Point defects in crystals that contain titanium: calculated density of states near the Fermi level and distance to the site's neighbours

The table below lists the density of states near the Fermi level and distance to the site's neighbours of 9 point defects in crystals that contain titanium, which I calculated with PBEsol in SIESTA.

```
crystal     crystal structure                                             defect  DOS within 0.4 eV of the Fermi level (states/eV per atom)  mean distance to neighbours (Å)
Ti8C5                    R-3m                                              20% P                                                        0.5                           2.3447
ZrTiVN3                 P-3m1                                            16.7% S                                                        0.6                           2.6252
Ti                       Cmmm  8.33% Hf, +3% biaxial strain in the (10-10) plane                                                        1.1                           3.0230
TiTa2Nb2N5               C2/m                                              20% O                                                        0.4                           2.2943
ZrTiSi2                Pmn2_1                                             25% Ta                                                        0.4                           2.6519
Ti2SiGe                  Cmmm                                             25% Nb                                                        0.6                           2.8202
Ti2NbN3                  Pmmm                                            16.7% C                                                        0.4                           2.1302
Zr4TiN5                  R-3m                                            6.67% S                                                        0.4                           2.4777
TiTaSi2                 P-6m2                                             25% Zr                                                        0.5                           2.8332
```

Of all entries, Ti with 8.33% Hf shows the largest distance to the site's neighbours (3.0230 Å), while Ti2NbN3 with 16.7% C shows the smallest distance to the site's neighbours (2.1302 Å). Sorting the table by distance to the site's neighbours puts most crystals in a similar order by density of states near the Fermi level, so a larger distance to the site's neighbours usually means a higher density of states near the Fermi level. An example against the trend: ZrTiSi2 with 25% Ta has a larger distance to the site's neighbours than Ti8C5 with 20% P, 2.6519 Å compared with 2.3447 Å, and still a lower density of states near the Fermi level, 0.4 states/eV per atom compared with 0.5 states/eV per atom. Taking only the 4 crystals that contain nitrogen, I get a mean distance to the site's neighbours of 2.3819 Å, compared with 2.7346 Å for all other entries.